# Density and volume per atom across crystals of two elements

The values below are calculated with RPBE+D4 in VASP and cover the density and volume per atom of 17 crystals of two elements. Unlike the other columns, the mean atomic mass comes directly from the formula rather than from the calculations.

<table>
<tr><th>crystal</th><th>structure</th><th>density (g/cm³)</th><th>mean atomic mass (u)</th><th>volume per atom (Å³)</th></tr>
<tr><td>AuW</td><td>zinc blende</td><td>13.30</td><td>190.41</td><td>23.77</td></tr>
<tr><td>HfO2</td><td>fluorite</td><td>10.84</td><td>70.16</td><td>10.75</td></tr>
<tr><td>HgTe</td><td>rock salt</td><td>10.04</td><td>164.09</td><td>27.15</td></tr>
<tr><td>BiTe</td><td>rock salt</td><td>8.62</td><td>168.29</td><td>32.43</td></tr>
<tr><td>PbTe</td><td>CsCl type</td><td>8.56</td><td>167.40</td><td>32.46</td></tr>
<tr><td>Ni2Si</td><td>Pnma</td><td>7.66</td><td>48.49</td><td>10.51</td></tr>
<tr><td>SnTe</td><td>rock salt</td><td>6.63</td><td>123.16</td><td>30.82</td></tr>
<tr><td>SnSe</td><td>rock salt</td><td>6.24</td><td>98.84</td><td>26.29</td></tr>
<tr><td>CuO</td><td>C2/c</td><td>6.17</td><td>39.77</td><td>10.70</td></tr>
<tr><td>CdF2</td><td>fluorite</td><td>6.02</td><td>50.14</td><td>13.83</td></tr>
<tr><td>BAs</td><td>P4/mmm</td><td>5.80</td><td>42.87</td><td>12.28</td></tr>
<tr><td>CdSe</td><td>zinc blende</td><td>5.53</td><td>95.69</td><td>28.72</td></tr>
<tr><td>CdSe</td><td>wurtzite</td><td>5.53</td><td>95.69</td><td>28.75</td></tr>
<tr><td>BAs</td><td>zinc blende</td><td>5.38</td><td>42.87</td><td>13.22</td></tr>
<tr><td>SrO</td><td>rock salt</td><td>4.88</td><td>51.81</td><td>17.62</td></tr>
<tr><td>MnS</td><td>rock salt</td><td>4.76</td><td>43.50</td><td>15.17</td></tr>
<tr><td>LiF</td><td>CsCl type</td><td>2.56</td><td>12.97</td><td>8.42</td></tr>
</table>

The density ranges from 2.56 g/cm³ for LiF to 13.30 g/cm³ for AuW. The data show a broad trend in which the density is higher where the mean atomic mass is higher.

The tendency does not hold for SrO and CuO. With a mean atomic mass of 51.81 u, SrO exceeds CuO (39.77 u) in this respect, but its density of 4.88 g/cm³ is lower than that of CuO, which is 6.17 g/cm³. Although the atoms of SrO are heavier, it is the less dense of the two because they take up more room, with a volume per atom of 17.62 Å³ against 10.70 Å³ for CuO. Since density is the mean atomic mass divided by the volume per atom, this difference in volume accounts for the result.